The maximum gap near the Fermi level and change in volume per atom of 11 point defects in crystals that contain molybdenum were calculated with r2SCAN+rVV10, using VASP 6.6.1, and are given in the table.

```
crystal	crystal structure	defect	max. gap near the Fermi level (eV)	change in volume (%)
WMoTe4	P-6m2	Se-doped, cell of 24 atoms	0.9	-1.11
WMo3Te6Se2	Pm	8.33% Bi	0.8	-0.24
WMoSe2S2	P-6m2	As-doped, cell of 24 atoms	0.8	-0.12
Mo2TeSe2S	P3m1	I-doped, cell of 24 atoms	0.6	-0.50
WMoTeSe3	P3m1	V-doped, cell of 24 atoms	0.6	-0.69
W3MoTe8	Imm2	6.25% Bi	0.6	0.30
Mo4Te5Se3	Pm	S-doped, cell of 24 atoms	0.6	-0.82
WMoTe2Se2	P3m1	S-doped, cell of 36 atoms	0.5	-0.49
Mo4Te5S3	Cm	I-doped, cell of 24 atoms	0.4	2.73
MoTe2	P6_3/mmc	25% Sb	0.3	-3.88
W2Mo2Se7S	P3m1	Ta-doped, cell of 36 atoms	0.3	0.59
```

The largest change in volume per atom belongs to I-doped Mo4Te5S3 (2.73 %), the smallest change in volume per atom to MoTe2 with 25% Sb (-3.88 %). In this set, change in volume per atom does not follow maximum gap near the Fermi level in any clear way. Mean change in volume per atom: 0.68 % for the 4 crystals that contain sulfur, -0.99 % for the others.